## Calculated lattice parameter a, band gap and density for crystals of space group Pm-3m that contain fluorine

Below are lattice parameter a, band gap and density of 16 crystals of space group Pm-3m that contain fluorine. They come from r2SCAN calculations run in VASP. Unlike the other columns, the mean atomic mass follows from the formula and was not calculated.

| crystal | a (Å) | mean atomic mass (u) | band gap (eV) | density (g/cm³) |
|---|---|---|---|---|
| CsK3F4 | 5.56 | 40.77 | 5.7 | 3.15 |
| Ca3CdF8 | 5.44 | 32.05 | 5.8 | 3.97 |
| Na3TeF | 4.66 | 43.11 | 3.1 | 3.54 |
| CaPb3F8 | 5.80 | 67.81 | 4.8 | 6.91 |
| K3LiF4 | 5.15 | 25.03 | 6.5 | 2.43 |
| Rb3TeF | 5.53 | 80.60 | 2.8 | 3.97 |
| Cs3KF4 | 5.89 | 64.23 | 5.9 | 4.17 |
| CaMg3F8 | 5.06 | 22.08 | 7.2 | 3.40 |
| Li3AgF4 | 4.49 | 25.59 | 1.4 | 3.75 |
| Ca3MgF8 | 5.33 | 24.71 | 7.2 | 3.26 |
| Ca3ZnF8 | 5.34 | 28.13 | 5.8 | 3.69 |
| K3SF | 5.02 | 33.67 | 3.1 | 2.21 |
| Cs3TeF | 5.85 | 109.07 | 2.8 | 4.53 |
| CaZn3F8 | 5.11 | 32.35 | 4.6 | 4.83 |
| Ba3CaF8 | 6.01 | 50.34 | 6.5 | 4.63 |
| KLi3F4 | 4.62 | 16.99 | 6.8 | 2.29 |

- Sorting by the lattice parameter a roughly sorts the crystals by the mean atomic mass as well, in the same direction.
- One exception involves Ca3MgF8 and Na3TeF. Of the two, Ca3MgF8 has the larger lattice parameter a, 5.33 Å to 4.66 Å. Its mean atomic mass, at 24.71 u, is lower than the 43.11 u of Na3TeF.
- The mean lattice parameter a is 4.75 Å among the 3 crystals that contain lithium. It is 5.43 Å among the others.